The table below lists the formation energy, volume per atom and maximum atomic spin moment of 9 crystals of space group P3m1 that contain carbon, calculated with PBE in the unnamed code. The mean atomic mass follows from the formula alone and is not computed.

| crystal | formation energy (eV/atom) | volume per atom (Å³) | max. spin moment of an atom (μB) | mean atomic mass (u) |
|---|---|---|---|---|
| TiSnPb3C3 | 1.1078 | 20.541 | 1.59 | 103.0 |
| TiSi2GeSn2C2 | 0.5605 | 18.913 | 1.23 | 54.8 |
| TiSi3SnC3 | 0.3374 | 14.125 | 0.09 | 35.9 |
| TaVC2 | −0.0506 | 12.565 | 0.28 | 64.0 |
| V2Si3C5 | −0.0549 | 10.926 | 0.10 | 24.6 |
| VSi3C4 | −0.1005 | 10.786 | 0.39 | 22.9 |
| TaCrMoC3 | −0.1421 | 10.148 | 1.57 | 60.8 |
| TiWCN | −0.6709 | 10.310 | 0.45 | 64.4 |
| Ti2TaMoCN3 | −0.7996 | 10.436 | 0.32 | 53.3 |

A larger volume per atom mostly goes with a higher formation energy in this table. An exception: Ti2TaMoCN3 has a larger volume per atom than TaCrMoC3 (10.436 Å³ and 10.148 Å³), but the formation energy of Ti2TaMoCN3, −0.7996 eV/atom, is lower than that of TaCrMoC3, −0.1421 eV/atom. Of all entries, TiSnPb3C3 has the highest formation energy (1.1078 eV/atom) and Ti2TaMoCN3 the lowest (−0.7996 eV/atom). The 3 crystals that contain tin have a mean formation energy of 0.6686 eV/atom. The others have a mean of −0.3031 eV/atom.